For 12 crystals that contain iridium, the Debye temperature and shear modulus were calculated with PBE in CP2K and collected in the table below.

```
crystal                elastic Debye temperature (K)  shear modulus (GPa)
Al3Ir (P-6m2)                                    286                33.17
Co3IrSi4 (R3)                                    494                96.98
CuIr (WC type)                                   331                87.57
MnIrSb (half-Heusler)                            248                41.83
ZrIr3 (Cu3Au type)                               392               155.05
ScIrSi3 (I4mm)                                   324                39.26
Al3Ir (Pmm2)                                     319                41.90
PdIrSi2 (Pmm2)                                   376                77.61
Al2CuIr (P4/mmm)                                 388                72.43
TaIr3 (Cu3Au type)                               429               215.60
AlCuIr (Pmmm)                                    325                58.09
PtIrWMo (Pmm2)                                   419               178.84
```

Where the Debye temperature was higher, the shear modulus was mostly higher too. An example that did not follow was Co3IrSi4 against PtIrWMo. The Debye temperature was 494 K for Co3IrSi4 and 419 K for PtIrWMo, yet the shear modulus of Co3IrSi4 (96.98 GPa) was lower than that of PtIrWMo (178.84 GPa). The Debye temperature ranged from 248 K for MnIrSb to 494 K for Co3IrSi4. The Debye temperature was about the same for ZrIr3 (392 K) and Al2CuIr (388 K), while the shear modulus was not: 155.05 GPa for ZrIr3, 72.43 GPa for Al2CuIr.